Band gaps of crystals with the half-Heusler structure that contain tin

Band gaps of 7 crystals with the half-Heusler structure that contain tin, from PBE calculations in VASP 6.6.1. Mean atomic mass: from the formula, not from the calculations.

| crystal | band gap (eV) | mean atomic mass (u) |
|---|---|---|
| HfPtSn | 0.894 | 164.1 |
| ZrNiSn | 0.479 | 89.5 |
| HfPdSn | 0.384 | 134.5 |
| HfNiSn | 0.367 | 118.6 |
| MnPtSn | 0.000 | 122.9 |
| InAgSn | 0.000 | 113.8 |
| ErAuSn | 0.000 | 161.0 |

Going down the group in HfNiSn 0.367 eV, HfPdSn 0.384 eV, HfPtSn 0.894 eV, band gap rises at every step. No clear link between band gap and mean atomic mass appears here. The 3 crystals that contain hafnium have a mean band gap of 0.548 eV, the others 0.120 eV.